# Computed elastic constant C44, Poisson's ratio, volume per atom and shear modulus for crystals of space group Fm-3m

The table below collects the elastic constant C44, Poisson's ratio, volume per atom and shear modulus for 6 crystals of space group Fm-3m, computed with PBEsol in GPAW.

| crystal | C44 (GPa) | Poisson's ratio | volume per atom (Å³) | shear modulus (GPa) |
|---|---|---|---|---|
| Sr2NbAlO6 | 120 | 0.240 | 11.7 | 113.16 |
| Sr2YFeO6 | 46 | 0.317 | 12.8 | 63.81 |
| K2NaScF6 | 19 | 0.266 | 15.1 | 24.73 |
| Cs2NaYCl6 | 9 | 0.269 | 30.1 | 11.73 |
| Cs2SnCl6 | 8 | 0.268 | 30.6 | 6.36 |
| Cs2NaLaCl6 | 7 | 0.289 | 32.4 | 9.65 |

Sort the crystals by volume per atom and by elastic constant C44, and the two orders come out exactly reversed, with no exceptions. Averaging the volume per atom over the 3 crystals that contain chlorine gives 31.0 Å³. Over the others it gives 13.2 Å³.